**Calculated maximum gap near the Fermi level and maximum atomic spin moment of point defects in crystals that contain magnesium**

This table gives 8 point defects in crystals that contain magnesium and their maximum gap near the Fermi level and maximum atomic spin moment. All values come from PBE calculations run in GPAW.

| crystal | crystal structure | defect | max. gap near the Fermi level (eV) | max. spin moment of an atom (μB) |
|---|---|---|---|---|
| ScAlMgO4 | R3m | Al vacancy, cell of 27 atoms | 3.836 | 0.295 |
| NaMgBO3 | C2/c | Ge-doped, cell of 36 atoms | 2.054 | 0.187 |
| Mg2SiSnN4 | I-4 | Al-doped, cell of 32 atoms | 1.988 | 0.037 |
| Mg3Zn2CdO6 | Cm | Zn vacancy (site 1 of 2), cell of 35 atoms | 1.485 | 0.229 |
| MgZnSeS | P3m1 | H interstitial, cell of 37 atoms | 1.295 | 0.167 |
| MgZnSe2 | R3m | Ga-doped, cell of 28 atoms | 1.287 | 0.185 |
| CaMgAsBr | Pmm2 | Mg vacancy, cell of 31 atoms | 0.660 | 0.269 |
| MgCdTeS | P3m1 | Cu-doped, +1% biaxial strain in the (0001) plane, cell of 36 atoms | 0.334 | 0.228 |

The maximum atomic spin moment does not follow the maximum gap near the Fermi level in any clear way here. The mean maximum gap near the Fermi level is 2.458 eV for the 3 crystals that contain oxygen. It is 1.113 eV for the rest. The maximum gap near the Fermi level of the Al vacancy in ScAlMgO4 is 3.836 eV. This is the largest value in the table. The maximum gap near the Fermi level of Cu-doped MgCdTeS is the smallest, at 0.334 eV.